The following 9 crystals of three elements were calculated with PET-OMat-S in UPET 0.3.1. The table gives their formation energy, mean nearest-neighbour distance and Debye temperature.

```
crystal    structure  formation energy (eV/atom)  mean nearest-neighbour distance (Å)  elastic Debye temperature (K)
Sm2TeS2        P-3m1                       -1.89                                 2.88                         213.45
CuAgSn2        P-3m1                        0.00                                 2.72                         179.32
Mn3Co2Ni7       Pmmm                       -0.08                                 2.51                         469.37
AlNiPt          P3m1                       -0.45                                 2.49                         319.91
Si3Ge2Sn          Cm                        0.09                                 2.43                         372.38
CoIrSi4       P4/mmm                       -0.46                                 2.35                         371.62
Hf3CN2          Cmmm                       -1.59                                 2.28                         505.40
TiTa7C8         Pmmm                       -0.69                                 2.22                         546.05
FeCoB2          Pmma                       -0.36                                 1.96                         735.51
```

Knowing the mean nearest-neighbour distance of a crystal here says little about its formation energy. At 0.09 eV/atom, the formation energy of Si3Ge2Sn is the highest in the set. The formation energy of Sm2TeS2, -1.89 eV/atom, is the lowest.